The effective electron mass and minimum direct gap of crystals that contain silicon

We calculated the effective electron mass and minimum direct gap of 7 crystals that contain silicon. The method was TPSS, and the program was Quantum ESPRESSO. The results fill the table below. These calculations start from structures that were already relaxed with r2SCAN.

| crystal | structure | electron mass (mₑ) | minimum direct gap (eV) |
|---|---|---|---|
| ZrSiC2 | P6_3mc | 0.234 | 0.7 |
| HfSiC2 | P6_3mc | 0.324 | 1.1 |
| HfSiS4 | I4_1/amd | 0.372 | 2.1 |
| SiC | P3m1 | 0.475 | 3.2 |
| ZnSiN2 | Pna2_1 | 0.344 | 3.8 |
| HfSiO4 | P-3m1 | 0.810 | 4.4 |
| SiO2 | P6_222 | 0.538 | 6.4 |

Crystals with a larger effective electron mass mostly have a larger minimum direct gap as well. The rule is not strict, though. HfSiS4 and ZnSiN2 go against the trend. The effective electron mass is 0.372 mₑ for HfSiS4 and 0.344 mₑ for ZnSiN2. But the minimum direct gap is 2.1 eV for HfSiS4 and 3.8 eV for ZnSiN2, so it is smaller for HfSiS4.